### The density of states near the Fermi level, substitution energy and change in volume per atom of point defects in crystals that contain palladium

Here we look at 9 point defects in crystals that contain palladium. For each one, the table gives the density of states near the Fermi level, substitution energy and change in volume per atom, calculated with r2SCAN using the unnamed code.

| crystal | crystal structure | defect | DOS within 0.4 eV of the Fermi level (states/eV per atom) | substitution energy (eV) | change in volume (%) |
|---|---|---|---|---|---|
| Ti2PdPt9 | P4/mmm | Ni-doped, cell of 24 atoms | 0.740 | 0.5 | -1.1 |
| Mg2Pd3Si | R-3m | Al-doped, cell of 24 atoms | 0.268 | 0.0 | 0.8 |
| PdPtGe | Pm | Bi-doped, cell of 27 atoms | 0.207 | 1.3 | 2.7 |
| PdTe2 | CdI2 type | S-doped, cell of 54 atoms | 0.468 | 0.3 | -0.6 |
| ThPd | Pnma | Ag-doped, cell of 32 atoms | 0.839 | 1.5 | 0.5 |
| Ga5Pd | I4/mcm | Pb-doped, cell of 24 atoms | 0.234 | 1.4 | 4.4 |
| AgPd2Sn | P4/mmm | Cd-doped, cell of 32 atoms | 0.451 | 0.5 | 1.3 |
| Pd5SnP | P4/mmm | In-doped, cell of 28 atoms | 0.345 | -0.4 | -0.2 |
| NiPdSiGe | P2_1 | Pt-doped, cell of 32 atoms | 0.316 | -0.3 | 1.8 |

The change in volume per atom and the density of states near the Fermi level tend to move in opposite directions: where the change in volume per atom is larger, the density of states near the Fermi level is mostly lower. Ag-doped ThPd and S-doped PdTe2 go against this. With 0.5 %, Ag-doped ThPd has the larger change in volume per atom (for S-doped PdTe2 it is -0.6 %), but the density of states near the Fermi level of Ag-doped ThPd, 0.839 states/eV per atom, is higher than that of S-doped PdTe2, 0.468 states/eV per atom.

We treat every defect as neutral, with energies given for atoms exchanged with the pure elements.